### Crystals of two elements, calculated formation energy, product of resistivity and mean free path and Drude plasma energy

Below are the formation energy, product of resistivity and mean free path and Drude plasma energy of 14 crystals of two elements. The values come from r2SCAN calculations done in the unnamed plane-wave code, not from measurement.

<table>
<tr><th>crystal</th><th>structure</th><th>formation energy (eV/atom)</th><th>resistivity × mean free path (×10⁻¹⁶ Ω m²)</th><th>Drude plasma energy (eV)</th></tr>
<tr><td>La4O</td><td>Pm-3m</td><td>-1.20</td><td>11.702</td><td>4.6</td></tr>
<tr><td>Mo2P3</td><td>P-6m2</td><td>-0.61</td><td>33.950</td><td>2.7</td></tr>
<tr><td>InSe</td><td>rock salt</td><td>-0.55</td><td>10.831</td><td>6.5</td></tr>
<tr><td>HfSi2</td><td>Fddd</td><td>-0.48</td><td>12.431</td><td>5.9</td></tr>
<tr><td>BeNi</td><td>CsCl type</td><td>-0.46</td><td>7.398</td><td>6.5</td></tr>
<tr><td>IrW</td><td>Pmma</td><td>-0.30</td><td>7.387</td><td>6.7</td></tr>
<tr><td>In2Ni</td><td>P4/mmm</td><td>-0.13</td><td>9.687</td><td>6.7</td></tr>
<tr><td>TaMo</td><td>Cmmm</td><td>-0.10</td><td>6.412</td><td>7.9</td></tr>
<tr><td>NbMo3</td><td>P4/mmm</td><td>-0.09</td><td>7.832</td><td>7.6</td></tr>
<tr><td>NbMo</td><td>P2_1/m</td><td>-0.08</td><td>6.946</td><td>7.8</td></tr>
<tr><td>IrRu5</td><td>R32</td><td>-0.04</td><td>5.311</td><td>8.0</td></tr>
<tr><td>PtRu5</td><td>P-6m2</td><td>0.01</td><td>5.564</td><td>7.3</td></tr>
<tr><td>NbV</td><td>CsCl type</td><td>0.06</td><td>3.732</td><td>8.3</td></tr>
<tr><td>AuRu</td><td>WC type</td><td>0.55</td><td>5.524</td><td>6.5</td></tr>
</table>

In most cases, the crystal with the higher formation energy has the smaller product of resistivity and mean free path. Against the tendency, the product of resistivity and mean free path of In2Ni is larger than that of BeNi (9.687 ×10⁻¹⁶ Ω m² against 7.398 ×10⁻¹⁶ Ω m²), even though In2Ni has the higher formation energy (-0.13 eV/atom against -0.46 eV/atom). At the top of the range in formation energy sits AuRu with 0.55 eV/atom, and at the bottom La4O with -1.20 eV/atom.